Here we list 7 crystals of space group P4_2/nmc together with their Poisson's ratio, lattice parameter a, elastic constant C44 and elastic constant C13. The values are results of MACE-MPA-0+D3(BJ) calculations that we run in MACE 0.3.16.

```
crystal  Poisson's ratio  a (Å)  C44 (GPa)  C13 (GPa)
GeS2               0.272   3.48        2.0        3.3
CdI2               0.285   4.37        9.4        9.1
HfO2               0.360   3.57       11.1       49.1
SnS2               0.304   3.79       13.5       20.9
SiS2               0.266   3.36       11.8        9.0
ZrO2               0.374   3.63       13.4       78.3
HgI2               0.342   4.44        2.9        6.2
```

The table places ZrO2 at one end of the elastic constant C13 range, with 78.3 GPa, and GeS2 at the other, with 3.3 GPa. Most crystals that have a higher elastic constant C13 also show a higher elastic constant C44.

Compare CdI2 with SiS2: CdI2 has the higher elastic constant C13, 9.1 GPa against 9.0 GPa, while its elastic constant C44 of 9.4 GPa is lower than the 11.8 GPa of SiS2. The steps down the group in SiS2 9.0 GPa, GeS2 3.3 GPa, SnS2 20.9 GPa do not move the elastic constant C13 in one direction throughout.